The following table contains elastic constant C44, Debye temperature, Poisson's ratio and mean nearest-neighbour distance for 8 crystals of space group P3m1. The values were calculated with MACE 0.3.16 at the MACE-MPA-0+D3(BJ) level.

| crystal | C44 (GPa) | elastic Debye temperature (K) | Poisson's ratio | mean nearest-neighbour distance (Å) |
|---|---|---|---|---|
| Mg3Zn4CdO8 | 33.2 | 397 | 0.37 | 1.9869 |
| AlBN2 | 101.7 | 1035 | 0.26 | 1.6294 |
| Al2CS | 32.2 | 606 | 0.29 | 2.0184 |
| GaAlAs2 | 26.5 | 321 | 0.32 | 2.4572 |
| LuYO3 | 91.3 | 380 | 0.34 | 2.2374 |
| ScAlInN3 | 111.8 | 679 | 0.27 | 2.1714 |
| AlGa2AsP2 | 35.6 | 386 | 0.30 | 2.3679 |
| CdHgSeS | 9.2 | 146 | 0.40 | 2.5921 |

The mean nearest-neighbour distance ranges from 1.6294 Å for AlBN2 to 2.5921 Å for CdHgSeS. Crystals with a larger mean nearest-neighbour distance tend to have a lower Debye temperature. This tendency is not followed by ScAlInN3 and Mg3Zn4CdO8. Although ScAlInN3 has the larger mean nearest-neighbour distance (2.1714 Å against 1.9869 Å), its Debye temperature is higher (679 K against 397 K).